This table covers 9 films that contain silver. For each, it gives the minimum direct gap and ionisation energy. We calculated them with PBE in VASP.

```
crystal             crystal structure    film  minimum direct gap (eV)  ionisation energy (eV)
AgSbTeSe(11-20)                  P3m1   6.4 Å                     0.39                    4.62
AgPS3(110)                       C2/m  22.6 Å                     1.53                    5.68
TlAgSe(010)                      Pnma   7.0 Å                     1.12                    4.74
Ba2AgAuBi2(11-20)               P-6m2   5.0 Å                     0.70                    3.56
Ag2O3(010)                       Fdd2  13.0 Å                     0.32                    6.63
Li2AgBr3(010)                    C2/m   6.0 Å                     2.87                    6.06
AgP2(001)                      P2_1/c  18.1 Å                     0.37                    5.13
Cu3Ag2BrCl4(11-20)                R3m   3.9 Å                     1.05                    4.84
Tl2Ag2AsCl(100)                Pmn2_1   4.6 Å                     1.28                    4.56
```

Ag2O3(010) has the highest ionisation energy in the table, 6.63 eV. Ba2AgAuBi2(11-20) has the lowest, 3.56 eV. The minimum direct gap and the ionisation energy show no clear relation in this table.